The following table collects the calculated maximum zone-centre phonon frequency without LO shift, minimum optical phonon frequency and mean nearest-neighbour distance of 10 crystals of space group P4/mmm. The calculations were carried out in the unnamed code at the r2SCAN+rVV10 level.

| crystal | max. phonon at Γ, no LO shift (cm⁻¹) | min. optical phonon at Γ (cm⁻¹) | mean nearest-neighbour distance (Å) |
|---|---|---|---|
| K2BrCl | 155.82 | 44 | 3.200 |
| Y2CoSn8 | 169.03 | 36 | 3.009 |
| TaCo2Ir | 251.95 | 132 | 2.616 |
| TaCo2Rh | 270.85 | 142 | 2.603 |
| MgPb3O4 | 622.69 | -381 | 2.225 |
| HfGe2SnO6 | 832.20 | -244 | 2.171 |
| ScPb2SbO6 | 801.79 | -131 | 2.151 |
| TaInSn2O6 | 785.31 | -230 | 2.141 |
| Ca2TaInO6 | 845.32 | -156 | 2.115 |
| HfAl2PbO6 | 867.53 | -216 | 1.977 |

Crystals with a larger mean nearest-neighbour distance tend to have a lower maximum zone-centre phonon frequency without LO shift. An exception is HfGe2SnO6 compared with TaInSn2O6. Although HfGe2SnO6 has the larger mean nearest-neighbour distance, 2.171 Å against 2.141 Å, its maximum zone-centre phonon frequency without LO shift of 832.20 cm⁻¹ is higher than the 785.31 cm⁻¹ of TaInSn2O6. The mean nearest-neighbour distance ranges from 1.977 Å for HfAl2PbO6 to 3.200 Å for K2BrCl. Imaginary phonon frequencies are listed as negative values in the table. Where such a value occurs, the structure is unstable in this form.